### Computed density of states near the Fermi level, mean nearest-neighbour distance, Debye temperature and Poisson's ratio of elemental crystals

The density of states near the Fermi level, mean nearest-neighbour distance, Debye temperature and Poisson's ratio shown in the table for 10 elemental crystals are not measured but computed, using LAK as implemented in VASP 6.6.1.

\begin{tabular}{lrrrrr}
\hline
crystal & structure & DOS within 0.2 eV of the Fermi level (states/eV per atom) & mean nearest-neighbour distance (Å) & elastic Debye temperature (K) & Poisson's ratio \\
\hline
Au & fcc & 0.3 & 3.01 & 106.00 & 0.44 \\
Ti & fcc & 1.5 & 2.95 & 398.92 & 0.32 \\
Mo & bcc & 0.5 & 2.77 & 451.05 & 0.30 \\
W & bcc & 0.3 & 2.76 & 372.45 & 0.29 \\
Cr & bcc & 0.6 & 2.48 & 620.27 & 0.28 \\
Co & fcc & 0.6 & 2.54 & 490.46 & 0.28 \\
Ni & fcc & 1.2 & 2.51 & 520.57 & 0.28 \\
Ru & fcc & 1.1 & 2.71 & 509.27 & 0.25 \\
Rh & fcc & 1.4 & 2.74 & 458.22 & 0.25 \\
Sn & diamond & 0.0 & 2.91 & 209.69 & 0.23 \\
\hline
\end{tabular}

A general trend links the two properties, in that a higher Debye temperature usually comes with a smaller mean nearest-neighbour distance. Ti and W run against this tendency. Ti has the higher Debye temperature (398.92 K against 372.45 K), while its mean nearest-neighbour distance of 2.95 Å is larger than the 2.76 Å of W.